**Data set of crystals of space group I4/mmm with densities of states near the Fermi level**

Listed below are the densities of states near the Fermi level of 11 crystals of space group I4/mmm, as calculated with TPSS in VASP 6.6.1. All structures were first relaxed with PBEsol, and these relaxed structures were used here. The column for mean atomic mass comes straight from the formula of each crystal, not from the calculations.

```json
[
  {"crystal": "VAl3", "mean atomic mass (u)": 33, "DOS within 0.2 eV of the Fermi level (states/eV per atom)": 0.18},
  {"crystal": "NbAl3", "mean atomic mass (u)": 43, "DOS within 0.2 eV of the Fermi level (states/eV per atom)": 0.13},
  {"crystal": "CaCu2P2", "mean atomic mass (u)": 46, "DOS within 0.2 eV of the Fermi level (states/eV per atom)": 0.31},
  {"crystal": "Na2Mg5Sn3", "mean atomic mass (u)": 52, "DOS within 0.2 eV of the Fermi level (states/eV per atom)": 0.33},
  {"crystal": "La2CoO4", "mean atomic mass (u)": 57, "DOS within 0.2 eV of the Fermi level (states/eV per atom)": 0.29},
  {"crystal": "TaAl3", "mean atomic mass (u)": 65, "DOS within 0.2 eV of the Fermi level (states/eV per atom)": 0.15},
  {"crystal": "Fe3Pd2", "mean atomic mass (u)": 76, "DOS within 0.2 eV of the Fermi level (states/eV per atom)": 0.65},
  {"crystal": "CoNi2Sn6", "mean atomic mass (u)": 99, "DOS within 0.2 eV of the Fermi level (states/eV per atom)": 0.40},
  {"crystal": "NiPb2N2", "mean atomic mass (u)": 100, "DOS within 0.2 eV of the Fermi level (states/eV per atom)": 0.74},
  {"crystal": "Fe3Pt2", "mean atomic mass (u)": 112, "DOS within 0.2 eV of the Fermi level (states/eV per atom)": 0.82},
  {"crystal": "Pt4BC", "mean atomic mass (u)": 134, "DOS within 0.2 eV of the Fermi level (states/eV per atom)": 0.32}
]
```

Of all entries, Fe3Pt2 has the highest density of states near the Fermi level (0.82 states/eV per atom) and NbAl3 the lowest (0.13 states/eV per atom). On the whole, mean atomic mass follows density of states near the Fermi level: where the density of states near the Fermi level is higher, the mean atomic mass tends to be higher.

Not every pair follows this. CaCu2P2 has a higher density of states near the Fermi level than TaAl3, 0.31 states/eV per atom against 0.15 states/eV per atom, yet its mean atomic mass is lower: 46 u against 65 u. Likewise, Fe3Pd2 has a higher density of states near the Fermi level than Pt4BC (0.65 states/eV per atom and 0.32 states/eV per atom, respectively), while its mean atomic mass is lower than that of Pt4BC (76 u against 134 u).